# Crystals of three elements: effective electron mass and effective hole mass

Here are 10 crystals of three elements with their effective electron mass and effective hole mass. The values come from PBE calculations run in VASP.

| crystal | electron mass (mₑ) | hole mass (mₑ) |
|---|---|---|
| Al2GaAs3 (P3m1) | 0.1 | 0.2 |
| Pb3Te2S (I4/mmm) | 0.2 | 0.2 |
| Mg2TeSe (P4/mmm) | 0.2 | 0.3 |
| K2SnI6 (P4/mnc) | 0.3 | 1.1 |
| K2NaCl3 (I4/mmm) | 0.5 | 2.0 |
| Ba4CaO5 (I4/mmm) | 0.5 | 1.1 |
| Hf2SiN4 (I-42d) | 0.6 | 1.0 |
| AlBiSe3 (R3c) | 0.9 | 0.5 |
| Sr3PbF8 (Pm-3m) | 1.1 | 2.6 |
| HfTiO4 (C2/m) | 3.2 | 3.1 |

Effective electron mass and effective hole mass tend to move together here. The crystals with a larger effective electron mass mostly show a larger effective hole mass. AlBiSe3 and K2SnI6 go against this. AlBiSe3 has the larger effective electron mass of the two (0.9 mₑ against 0.3 mₑ), yet its effective hole mass is smaller: 0.5 mₑ against 1.1 mₑ. HfTiO4 has the largest effective electron mass in the table at 3.2 mₑ, and Al2GaAs3 the smallest at 0.1 mₑ.